Results for crystals of space group P-6m2 that contain nitrogen: formation energy, mean nearest-neighbour distance and density

The table lists formation energy, mean nearest-neighbour distance and density for 9 crystals of space group P-6m2 that contain nitrogen, calculated with PET-OMat-S in UPET 0.3.1.

<table>
<tr><th>crystal</th><th>formation energy (eV/atom)</th><th>mean nearest-neighbour distance (Å)</th><th>density (g/cm³)</th></tr>
<tr><td>Ta4NbN5</td><td>-1.1863</td><td>2.235</td><td>13.4</td></tr>
<tr><td>HfRuN2</td><td>-0.2409</td><td>2.236</td><td>11.4</td></tr>
<tr><td>TaNb3N4</td><td>-1.0816</td><td>2.222</td><td>9.8</td></tr>
<tr><td>La2TaNbN4</td><td>-1.2384</td><td>2.328</td><td>9.3</td></tr>
<tr><td>Zr2HfN3</td><td>-1.7725</td><td>2.285</td><td>9.3</td></tr>
<tr><td>TaV4N5</td><td>-1.1859</td><td>2.092</td><td>8.3</td></tr>
<tr><td>CrRuCN</td><td>0.1923</td><td>2.053</td><td>8.2</td></tr>
<tr><td>Zr3CN2</td><td>-1.4187</td><td>2.296</td><td>7.0</td></tr>
<tr><td>V5MoN6</td><td>-1.1021</td><td>2.079</td><td>6.8</td></tr>
</table>

CrRuCN has the highest formation energy (0.1923 eV/atom), Zr2HfN3 the lowest (-1.7725 eV/atom). The mean nearest-neighbour distance tends to fall as the formation energy rises, with some exceptions. HfRuN2 and TaV4N5 run against this: HfRuN2 has the higher formation energy (-0.2409 eV/atom against -1.1859 eV/atom), yet its mean nearest-neighbour distance is larger, 2.236 Å against 2.092 Å.